## Electron affinity, minimum direct gap and ionisation energy across a set of films that contain selenium

PySCF was used with PBEsol to calculate electron affinity, minimum direct gap and ionisation energy. The calculations cover 8 films that contain selenium. The table below gives the results.

| crystal | crystal structure | film | electron affinity (eV) | minimum direct gap (eV) | ionisation energy (eV) |
|---|---|---|---|---|---|
| Ag2Se(100) | Cmcm | 4.6 Å | 3.75 | 1.88 | 5.53 |
| Cd2SeS(11-20) | P3m1 | 8.4 Å | 4.28 | 1.73 | 6.01 |
| YHSe(11-20) | P-6m2 | 7.6 Å | 3.35 | 1.66 | 5.00 |
| ZnSe(10-10) | wurtzite | 13.8 Å | 3.94 | 1.60 | 5.54 |
| Cd5Te4Se(11-20) | R3m | 6.8 Å | 3.71 | 1.55 | 5.26 |
| InSe(001) | Pnnm | 4.1 Å | 4.16 | 1.26 | 5.31 |
| SnSeS(110) | I4_1md | 5.3 Å | 4.84 | 1.13 | 5.54 |
| CdHgSeS(11-20) | R3m | 8.5 Å | 4.58 | 1.06 | 5.64 |

The ionisation energy and the electron affinity mostly rise together. Where the ionisation energy is higher, the electron affinity is usually larger too. The tendency does not hold for every pair. For Cd2SeS(11-20), the ionisation energy is higher than for SnSeS(110) (6.01 eV and 5.54 eV), but the electron affinity is smaller (4.28 eV and 4.84 eV). The highest ionisation energy in the table is that of Cd2SeS(11-20), 6.01 eV. The lowest is that of YHSe(11-20), 5.00 eV. The 3 crystals that contain sulfur have a mean ionisation energy of 5.73 eV. The other crystals have a mean ionisation energy of 5.33 eV.